## Formation energies across crystals that contain tungsten

We calculate the formation energies of 9 crystals that contain tungsten with r2SCAN+rVV10, using the unnamed plane-wave code, and collect the results in the table below. We take the mean atomic mass from the formula, so it does not depend on the calculations.

| crystal | structure | formation energy (eV/atom) | mean atomic mass (u) |
|---|---|---|---|
| NiW2 | fluorite | 0.8716 | 142 |
| WTeSe | P6_3mc | -0.3202 | 130 |
| TaW3Te4Se4 | P3m1 | -0.3881 | 130 |
| NbW3Te4Se4 | P3m1 | -0.4139 | 123 |
| VW3Te4Se4 | P3m1 | -0.3902 | 119 |
| WMoSe6 | Amm2 | -0.0333 | 94 |
| TiNbW2Se4S4 | P-6m2 | -0.9921 | 79 |
| WO2 | fluorite | -1.5937 | 72 |
| WO3 | P4/ncc | -2.3237 | 58 |

The highest formation energy belongs to NiW2, with 0.8716 eV/atom. At the other end, the formation energy of WO3 is lowest, with -2.3237 eV/atom. Crystals with a higher formation energy tend to have a higher mean atomic mass as well, although the trend is not strict. The tendency does not hold for WMoSe6 and TaW3Te4Se4. With a formation energy of -0.0333 eV/atom, WMoSe6 exceeds TaW3Te4Se4 (-0.3881 eV/atom) in this respect, but its mean atomic mass of 94 u is lower than that of TaW3Te4Se4, which is 130 u. Along VW3Te4Se4 -0.3902 eV/atom, NbW3Te4Se4 -0.4139 eV/atom, TaW3Te4Se4 -0.3881 eV/atom, one element descends its group, while the formation energy follows no consistent direction.